Crystals that contain niobium: minimum optical phonon frequency, mean nearest-neighbour distance and maximum zone-centre phonon frequency without LO shift

Here we look at 17 crystals that contain niobium. For each one, PET-OMat-S calculations in UPET gave the minimum optical phonon frequency, mean nearest-neighbour distance and maximum zone-centre phonon frequency without LO shift shown in the table.

| crystal | structure | min. optical phonon at Γ (cm⁻¹) | mean nearest-neighbour distance (Å) | max. phonon at Γ, no LO shift (cm⁻¹) |
|---|---|---|---|---|
| TiNbMo2O8 | C2/m | −673.3 | 2.0105 | 744.4 |
| La2Nb2O9 | C2/m | −561.0 | 2.0252 | 821.6 |
| NbV2FeO8 | C2/m | −125.7 | 1.9684 | 781.0 |
| HfNb2C | P6_3/mmc | 28.8 | 2.4403 | 578.6 |
| Ta2Nb2WGe5 | R-3m | 45.9 | 2.6149 | 247.7 |
| NbMoSi2 | R-3m | 59.6 | 2.5197 | 351.1 |
| Nb2Cr2SiC3 | P3m1 | 63.9 | 2.1711 | 655.8 |
| Nb2SnC | P6_3/mmc | 69.2 | 2.4099 | 601.4 |
| TaNbV2CN3 | P4mm | 70.7 | 2.1391 | 653.3 |
| Ta3Nb2C5 | R-3m | 77.8 | 2.2356 | 637.1 |
| Nb5CN4 | R-3m | 78.9 | 2.2130 | 652.1 |
| TaNbP8 | P4/mmm | 88.0 | 2.3154 | 414.9 |
| NbCoSi | P-62m | 96.9 | 2.4510 | 422.4 |
| Nb3Al5 | P4/mmm | 109.5 | 2.7836 | 316.3 |
| TiNbCoRu | P4mm | 139.5 | 2.6320 | 295.5 |
| Nb3Si3C5 | Cm | 142.6 | 1.9398 | 857.0 |
| Nb4CN2 | I-4m2 | 147.8 | 2.1863 | 604.5 |

Start with the extremes: the maximum zone-centre phonon frequency without LO shift is highest for Nb3Si3C5, at 857.0 cm⁻¹, and lowest for Ta2Nb2WGe5, at 247.7 cm⁻¹. Compare the maximum zone-centre phonon frequency without LO shift and mean nearest-neighbour distance columns: a higher maximum zone-centre phonon frequency without LO shift tends to go with a smaller mean nearest-neighbour distance.

An exception is HfNb2C: its maximum zone-centre phonon frequency without LO shift is higher than that of TaNbP8 (578.6 cm⁻¹ against 414.9 cm⁻¹), yet its mean nearest-neighbour distance is larger (2.4403 Å against 2.3154 Å). Averaged over the 3 crystals that contain oxygen, the maximum zone-centre phonon frequency without LO shift is 782.3 cm⁻¹. The remaining crystals average 520.5 cm⁻¹. The table lists imaginary frequencies as negative numbers. If one appears, the structure is not stable in this form.